For 6 crystals of space group R-3m, we calculate the minimum direct gap, minimum optical phonon frequency, density and maximum zone-centre phonon frequency without LO shift with optB88-vdW, running the calculations in VASP, and collect the results in the table below.

| crystal | minimum direct gap (eV) | min. optical phonon at Γ (cm⁻¹) | density (g/cm³) | max. phonon at Γ, no LO shift (cm⁻¹) |
|---|---|---|---|---|
| ScInN2 | 2.362 | 128.96 | 6.39 | 572 |
| NaLuS2 | 3.205 | 121.69 | 5.04 | 284 |
| NaLuSe2 | 2.927 | 106.33 | 6.00 | 185 |
| LaAgO2 | 3.178 | 81.89 | 5.93 | 562 |
| GaAgO2 | 1.752 | 81.23 | 7.06 | 639 |
| Bi2Se3 | 0.228 | 40.58 | 7.37 | 175 |

The ranking by density turns the ranking by minimum direct gap completely upside down. The density ranges from 5.04 g/cm³ for NaLuS2 up to 7.37 g/cm³ for Bi2Se3.